## Calculated maximum gap near the Fermi level, maximum atomic spin moment and defect formation energy of point defects in crystals that contain oxygen

We calculated the maximum gap near the Fermi level, maximum atomic spin moment and defect formation energy of 8 point defects in crystals that contain oxygen with PBE in GPAW 26.7.0. The results are collected in the table below.

```
crystal    crystal structure                                      defect  max. gap near the Fermi level (eV)  max. spin moment of an atom (μB)  defect formation energy (eV)
GeSn3O8                 Pmm2  Sn vacancy (site 1 of 6), cell of 23 atoms                                 0.7                             0.422                          11.1
AlInCu2O4               Pnnm                In vacancy, cell of 31 atoms                                 0.8                             0.204                           5.2
ZnIn2O4               spinel                In vacancy, cell of 27 atoms                                 0.9                             0.267                           7.7
Ba2TiO4               I4/mmm                Ti vacancy, cell of 34 atoms                                 2.7                             0.352                          13.4
MgGeO3                   R32                Ge vacancy, cell of 39 atoms                                 2.7                             0.336                          10.1
ZrHfO4                  Pban                Hf vacancy, cell of 23 atoms                                 3.0                             0.412                          16.0
Zr2SiGeO8                I-4  Zr vacancy (site 1 of 2), cell of 23 atoms                                 3.1                             0.460                          16.1
Sc2AlInO6                 R3  Sc vacancy (site 2 of 2), cell of 39 atoms                                 3.2                             0.329                          12.6
```

- In general, the maximum atomic spin moment is larger where the defect formation energy is higher, although there are exceptions.
- Compare the Ti vacancy in Ba2TiO4 and the Sn vacancy in GeSn3O8. The Ti vacancy in Ba2TiO4 has the higher defect formation energy, 13.4 eV against 11.1 eV. Its maximum atomic spin moment, however, is smaller: 0.352 μB against 0.422 μB.
- If we take the 3 crystals that contain indium, their average maximum atomic spin moment is 0.267 μB. The remaining crystals average 0.396 μB.

All defects here carry no charge. Their energies refer to atoms exchanged with the pure elements.